Tellurium-doped crystals and their maximum atomic spin moment and maximum gap near the Fermi level

This section reports the maximum atomic spin moment and maximum gap near the Fermi level of 8 tellurium-doped crystals. The values were computed at the HSE06@PBE level using GPAW 26.7.0. The crystal structures had been relaxed with PBE before these calculations.

| crystal | crystal structure | defect | max. spin moment of an atom (μB) | max. gap near the Fermi level (eV) |
|---|---|---|---|---|
| Cs2ZnBr4 | Pnma | Te-doped, cell of 28 atoms | 0.346 | 1.96 |
| CsK3Br4 | Im-3m | Te-doped, cell of 32 atoms | 0.335 | 2.61 |
| MgCl2 | P4_2/mnm | Te-doped, −1% biaxial strain in the (001) plane, cell of 24 atoms | 0.373 | 2.44 |
| Li4BrCl3 | Cmmm | Te-doped, cell of 32 atoms | 0.320 | 3.75 |
| Cs2LiCl3 | Cmcm | Te-doped, cell of 24 atoms | 0.350 | 2.89 |
| CsRbCl2O6 | R3m | Te-doped, cell of 30 atoms | 0.145 | 4.31 |
| Li4Br3Cl | Pm-3m | Te-doped, cell of 32 atoms | 0.319 | 3.46 |
| BaIF | P4/nmm | Te-doped, cell of 24 atoms | 0.331 | 3.06 |

The table shows a tendency for the maximum atomic spin moment to decrease as the maximum gap near the Fermi level increases. Te-doped MgCl2 and Te-doped Cs2ZnBr4 run against this tendency. Te-doped MgCl2 has the larger maximum gap near the Fermi level (2.44 eV against 1.96 eV), yet its maximum atomic spin moment is larger (0.373 μB against 0.346 μB).